This table lists the elastic constant C33, mean nearest-neighbour distance, elastic constant C44 and elastic constant C13 of 8 crystals of two elements. The values were calculated with PBE in GPAW.

```
crystal  structure  C33 (GPa)  mean nearest-neighbour distance (Å)  C44 (GPa)  C13 (GPa)
Si2Ge     I4_1/amd        137                                2.395         69      50.36
Si3Sn        P-4m2        118                                2.455         56      46.64
BeS       wurtzite        213                                2.114         55      36.47
Si5Ge         P3m1        179                                2.377         54      36.13
Si3Ge         P3m1        191                                2.388         46      29.28
Li9Ge4    P6_3/mmc        111                                2.604         19      -2.69
CdTe      wurtzite         63                                2.855         11      22.66
NaGe2    CdI2 type         32                                2.727          8      14.34
```

Most crystals with a higher elastic constant C33 show a smaller mean nearest-neighbour distance. This does not have to hold for every pair. One exception can be seen when Si3Ge is compared with Si5Ge. Si3Ge has the higher elastic constant C33, 191 GPa against 179 GPa. But its mean nearest-neighbour distance is larger, 2.388 Å against 2.377 Å. The largest mean nearest-neighbour distance in the table belongs to CdTe (2.855 Å). The smallest mean nearest-neighbour distance belongs to BeS (2.114 Å).